## Density of states near the Fermi level and work function for a set of films that contain titanium

This data set holds 13 films that contain titanium with their density of states near the Fermi level and work function, all calculated with RPBE using VASP. Relaxed structures were taken from prior PBEsol calculations.

| crystal | crystal structure | film | DOS within 0.2 eV of the Fermi level (states/eV per atom) | work function (eV) |
|---|---|---|---|---|
| ZrTiN2(010) | Pmmn | 8.8 Å | 0.43 | 2.204 |
| ZrTiS2(110) | P4mm | 4.9 Å | 0.66 | 3.194 |
| Ti2Mo3(100) | – | 13 Å, Ti at the surface | 1.15 | 3.298 |
| HfTiN(100) | Cmmm | 10.4 Å | 0.64 | 3.446 |
| Ti2Si3Ge(001) | P2/c | 8.6 Å | 0.67 | 3.688 |
| TiNbSi4(110) | F222 | 8.3 Å | 0.54 | 4.015 |
| TiTaSi4(110) | F222 | 8.3 Å | 0.54 | 4.095 |
| TiNiSi2(100) | Pmn2_1 | 9.5 Å | 0.48 | 4.173 |
| Ti2SiC(010) | Pmc2_1 | 4.7 Å | 0.88 | 4.263 |
| TiPtSi2(100) | Pmn2_1 | 8.0 Å | 0.47 | 4.267 |
| TiAl3(100) | I4/mmm | 7.6 Å | 0.74 | 4.270 |
| TiAlCoRh(110) | P4mm | 6.4 Å | 0.53 | 4.531 |
| TiIrO4(100) | Cmmm | 9.6 Å | 0.63 | 5.679 |

The density of states near the Fermi level and the work function showed no clear relation in this table. A close match in density of states near the Fermi level (0.64 states/eV per atom for HfTiN(100), 0.63 states/eV per atom for TiIrO4(100)) did not carry over to the work function, which was 3.446 eV and 5.679 eV respectively. The work function was largest for TiIrO4(100) and smallest for ZrTiN2(010), with values of 5.679 eV and 2.204 eV.